For 12 crystals with the cubic Laves structure, the lattice parameter a and bulk modulus given here were calculated with r2SCAN, using the unnamed plane-wave code.

```
crystal  a (Å)  bulk modulus (GPa)
TaV2     7.099              207.78
HfNi2    6.865              194.32
ThPt2    7.800              185.31
ThCo2    7.173              155.08
LaRh2    7.651              146.13
LuNi2    7.003              143.41
ThNi2    7.275              139.77
LuAu2    7.856              125.42
ErAl2    7.783               83.13
NaAs2    8.021               53.71
NaSb2    8.977               39.42
RbBi2    9.643               31.01
```

In general, the bulk modulus tends to be lower where the lattice parameter a is larger, though not in every case. ThPt2 goes against this trend. Its lattice parameter a is larger than that of LuNi2, 7.800 Å against 7.003 Å. Yet its bulk modulus is higher, 185.31 GPa against 143.41 GPa.